**Exercise: Fermi velocity and density of states near the Fermi level for a set of crystals that contain tellurium**

The Fermi velocity and density of states near the Fermi level of 8 crystals that contain tellurium appear in the table that follows. They come from calculations with PBE, carried out in GPAW 26.7.0. The crystal structures had been relaxed beforehand with PBEsol. The mean atomic mass is not a result of the calculations. It follows directly from the chemical formula.

| crystal | structure | mean Fermi velocity (×10⁵ m/s) | DOS within 0.2 eV of the Fermi level (states/eV per atom) | mean atomic mass (u) |
|---|---|---|---|---|
| CrCuTeSe | P3m1 | 3.279 | 0.2 | 80.53 |
| Ta2GeTe | Imm2 | 3.777 | 0.2 | 140.53 |
| PdTe2 | CdI2 type | 6.652 | 0.5 | 120.54 |
| Mn2TeSe | P-4m2 | 2.309 | 0.5 | 79.11 |
| PtTe | rock salt | 11.372 | 0.5 | 161.34 |
| TlSbTe2 | P4/mmm | 7.586 | 0.6 | 145.34 |
| NiSnTe2 | R-3m | 7.273 | 0.6 | 108.15 |
| FeTe | NiAs type | 2.720 | 1.2 | 91.72 |

As a general tendency, where the Fermi velocity is higher, the mean atomic mass is higher too. Compare NiSnTe2 with Ta2GeTe. The Fermi velocity of NiSnTe2 is higher (7.273 ×10⁵ m/s against 3.777 ×10⁵ m/s), while its mean atomic mass is lower (108.15 u against 140.53 u). Of all the crystals listed, PtTe has the highest Fermi velocity (11.372 ×10⁵ m/s) and Mn2TeSe the lowest (2.309 ×10⁵ m/s).